### Computed density of states near the Fermi level, lattice parameter a, density and minimum optical phonon frequency for crystals with the cubic Laves structure

We worked through 8 crystals with the cubic Laves structure in SIESTA, computing the density of states near the Fermi level, lattice parameter a, density and minimum optical phonon frequency of each with vdW-DF-cx, and the results went into the table below.

```
crystal	DOS within 0.2 eV of the Fermi level (states/eV per atom)	a (Å)	density (g/cm³)	min. optical phonon at Γ (cm⁻¹)
HfTa2	2.11	7.7681	15.3	40
ZrTa2	1.92	7.8037	12.7	62
HfZn2	1.15	7.2261	10.9	100
HfHg2	1.10	7.8927	15.7	-60
ZrNi2	1.02	6.8868	8.5	86
SrLi2	0.98	9.1462	1.8	101
NaAg2	0.27	7.8923	6.5	48
NaAu2	0.23	7.8776	11.3	50
```

Crystals whose minimum optical phonon frequency was higher usually had a density that was lower, with some exceptions. One exception was ZrTa2 against NaAg2. ZrTa2 had the higher minimum optical phonon frequency (62 cm⁻¹ against 48 cm⁻¹), yet its density was higher, 12.7 g/cm³ against 6.5 g/cm³. HfZn2 and SrLi2 had nearly the same minimum optical phonon frequency, 100 cm⁻¹ and 101 cm⁻¹, but clearly different densities, 10.9 g/cm³ and 1.8 g/cm³.

In the table we put up, a negative frequency stood for an imaginary one, and that meant the structure was not stable in this form.